Calculated minimum direct gaps of crystals that contain arsenic

I calculated the minimum direct gaps for 10 crystals that contain arsenic with LDA (VWN), using FLEUR MaX-R8.1, and list the results below. The crystal structures were relaxed beforehand with PBE. Unlike the other columns, the mean atomic mass is fixed by the formula.

| crystal | minimum direct gap (eV) | mean atomic mass (u) |
|---|---|---|
| Al2SbAs (P3m1) | 0.146 | 62.66 |
| Cu6Hg3As4S12 (R3) | 0.151 | 66.70 |
| AlInAs2 (P3m1) | 0.158 | 72.91 |
| Al2GaAsP2 (P3m1) | 1.343 | 43.43 |
| ScAlAs2 (P3m1) | 1.540 | 55.45 |
| AlAs (zinc blende) | 1.553 | 50.95 |
| Al3AsP2 (P3m1) | 1.652 | 36.30 |
| Al2AsP (P3m1) | 1.734 | 39.96 |
| Al3As2P (I-4m2) | 1.748 | 43.63 |
| BAs (zinc blende) | 3.224 | 42.87 |

I see a general tendency for the minimum direct gap to decrease as the mean atomic mass increases. AlInAs2 goes against this. Its mean atomic mass is higher than that of Al2SbAs (72.91 u against 62.66 u), yet its minimum direct gap is larger (0.158 eV against 0.146 eV). With mean atomic mass values of 43.43 u and 42.87 u, Al2GaAsP2 and BAs are almost equal in this respect, yet their minimum direct gap differs clearly: 1.343 eV against 3.224 eV. BAs has the largest minimum direct gap in the table, at 3.224 eV, and Al2SbAs the smallest, at 0.146 eV.